# Density and mean nearest-neighbour distance of crystals that contain aluminium

Below are density and mean nearest-neighbour distance for 8 crystals that contain aluminium. Every value is a calculated result. The calculations used PBEsol and were run in VASP 6.6.1.

```
crystal     structure  density (g/cm³)  mean nearest-neighbour distance (Å)
Al4CoNiPt2       Amm2             9.82                                2.513
Nb12Al3In        Pmmm             7.87                                2.603
AlGa6As4N3        R3m             5.32                                2.158
Al3Sb2N          Imm2             4.47                                2.167
YAlN2           P-6m2             4.33                                2.151
TiAl2B6          R-3m             3.65                                1.939
Al4SbAs2P        Aem2             3.59                                2.451
ScAl2SiNO        R-3m             3.25                                2.078
```

Crystals with a higher density mostly have a larger mean nearest-neighbour distance as well. Compare AlGa6As4N3 with Al4SbAs2P. The density is 5.32 g/cm³ for AlGa6As4N3 and 3.59 g/cm³ for Al4SbAs2P, so it is higher for AlGa6As4N3. The mean nearest-neighbour distance is 2.158 Å for AlGa6As4N3 and 2.451 Å for Al4SbAs2P, which is smaller for AlGa6As4N3. The mean nearest-neighbour distance ranges from 1.939 Å for TiAl2B6 to 2.603 Å for Nb12Al3In.

These calculations do not show whether all of the crystals can be made. Some of them exist only on paper.